The following 6 crystals of four elements are shown with effective electron mass, band gap and mean nearest-neighbour distance. The calculations used r2SCAN+rVV10 and were run in VASP. The mean atomic mass needs no calculation. The formula alone fixes it.

| crystal | structure | electron mass (mₑ) | band gap (eV) | mean atomic mass (u) | mean nearest-neighbour distance (Å) |
|---|---|---|---|---|---|
| AlGaAu2S4 | I-4 | 0.1 | 0.8 | 77 | 2.3218 |
| Sn3Bi6Te11Se | Cm | 0.2 | 0.7 | 147 | 3.0625 |
| ZnPbTeSe | P3m1 | 0.3 | 0.8 | 120 | 2.6314 |
| Bi2BrClO2 | P4mm | 0.4 | 2.7 | 94 | 2.5856 |
| BaAl2B2O7 | R32 | 0.5 | 5.1 | 27 | 1.5619 |
| SrSc2B2O7 | R32 | 0.6 | 4.8 | 26 | 1.6033 |

In general, the larger the band gap, the smaller the mean nearest-neighbour distance. Not every pair fits. For Bi2BrClO2 the band gap is 2.7 eV, for AlGaAu2S4 it is 0.8 eV, so Bi2BrClO2 has the larger band gap. Its mean nearest-neighbour distance, 2.5856 Å, is still larger than that of AlGaAu2S4, 2.3218 Å. The band gap ranges from 0.7 eV for Sn3Bi6Te11Se to 5.1 eV for BaAl2B2O7. Crystals that contain oxygen, 3 of them, have a mean band gap of 4.2 eV. The remaining ones have a mean of 0.8 eV.